### Computed mean nearest-neighbour distances across crystals of three elements

We calculated the mean nearest-neighbour distances for 9 crystals of three elements using PBEsol in VASP 6.6.1, and the results are gathered in the table. The mean atomic mass column is derived from the formula and is not a computed property.

```
crystal   structure  mean nearest-neighbour distance (Å)  mean atomic mass (u)
TiSiO4         P321                               1.6961                  23.3
Ga5InSb6         R3                               2.6588                  99.5
ZnSn4Te5     I4/mmm                               2.9929                 117.8
CoNiPt2      I4/mmm                               2.6129                 126.9
Ti5Ir6Mo         Pm                               2.6052                 124.1
TaNb3N4       P-6m2                               2.1913                  64.5
Ga2InAu2   P6_3/mmc                               2.6549                 129.6
Zr2HfN3      I4/mmm                               2.2383                  67.2
Zn2CdSe3     Cmc2_1                               2.4757                  80.0
```

There is a general tendency for a larger mean nearest-neighbour distance to go with a higher mean atomic mass. Do not expect it to hold for every pair. There are exceptions, Ga5InSb6 among them. Its mean nearest-neighbour distance (2.6588 Å) is larger than that of CoNiPt2 (2.6129 Å), while its mean atomic mass (99.5 u) is lower than that of CoNiPt2 (126.9 u). Likewise, ZnSn4Te5 has a larger mean nearest-neighbour distance than Ga2InAu2 (2.9929 Å and 2.6549 Å), while its mean atomic mass of 117.8 u is lower than the 129.6 u found for Ga2InAu2. At 2.9929 Å, ZnSn4Te5 tops the table in mean nearest-neighbour distance, while TiSiO4 sits at the bottom with 1.6961 Å.